For 9 crystals of two elements, the table gives formation energy, density and volume per atom as calculated with SevenNet-l3i5 in SevenNet.

| crystal | structure | formation energy (eV/atom) | density (g/cm³) | volume per atom (Å³) |
|---|---|---|---|---|
| Al6Co | I4/mmm | -0.2056 | 3.45 | 15.20 |
| CoAs2 | P2_1/c | -0.3448 | 7.34 | 15.75 |
| Ni3Sb | Cu3Au type | -0.1578 | 9.57 | 12.91 |
| BaSn | Cmcm | -0.7288 | 5.22 | 40.72 |
| Mg2Ni | P6_222 | -0.1764 | 3.47 | 17.12 |
| Sc3Tl | Cu3Au type | -0.2203 | 6.08 | 23.16 |
| CuBi2 | I4/mcm | 0.1528 | 10.88 | 24.49 |
| LaNi5 | P6/mmm | -0.3122 | 8.40 | 14.24 |
| Ge3N4 | P6_3/m | -0.0942 | 5.12 | 12.69 |

In this table the density and the formation energy show no clear relation. A clear contrast appears between BaSn and Ge3N4: nearly equal in density (5.22 g/cm³, 5.12 g/cm³), they differ in formation energy (-0.7288 eV/atom, -0.0942 eV/atom).